## Results for crystals of space group P-6m2: minimum optical phonon frequency, volume per atom, maximum zone-centre phonon frequency without LO shift and density

The minimum optical phonon frequency, volume per atom, maximum zone-centre phonon frequency without LO shift and density in this table rest on calculations with PET-OMAD-S in UPET and cover 9 crystals of space group P-6m2.

```
crystal    min. optical phonon at Γ (cm⁻¹)  volume per atom (Å³)  max. phonon at Γ, no LO shift (cm⁻¹)  density (g/cm³)
Ta6AlSnC4                             38.7                  13.5                                 643.4             13.2
Na2ZrWS4                              41.3                  18.1                                 365.3              5.1
CsSr2AsI2                             41.9                  39.3                                 175.6              4.5
KSr2AsI2                              45.4                  36.7                                 190.7              4.1
RbSr2AsI2                             45.7                  38.0                                 180.5              4.3
CaAlGe                                54.0                  22.2                                 373.7              3.5
InCuPd2                               81.5                  15.6                                 234.3             10.4
HfTaN2                               112.3                  10.9                                 647.9             14.8
TaNb3C4                              124.9                  12.9                                 659.6              8.1
```

As a rule, the volume per atom is smaller where the density is higher, with some exceptions. Against the trend, the volume per atom of CsSr2AsI2 is larger than that of CaAlGe, 39.3 Å³ against 22.2 Å³, although its density is higher, 4.5 g/cm³ against 3.5 g/cm³. Heavier atoms make CsSr2AsI2 denser than CaAlGe: the mean atomic mass is 106.1 u for CsSr2AsI2 and 46.6 u for CaAlGe, which more than offsets the larger volume per atom of CsSr2AsI2. The density climbs steadily along KSr2AsI2 4.1 g/cm³, RbSr2AsI2 4.3 g/cm³, CsSr2AsI2 4.5 g/cm³, where a single element descends its group. A mean density of 12.0 g/cm³ holds for the 3 crystals that contain tantalum, against 5.3 g/cm³ for the rest. No crystal here exceeds HfTaN2 in density (14.8 g/cm³), and none falls below CaAlGe (3.5 g/cm³).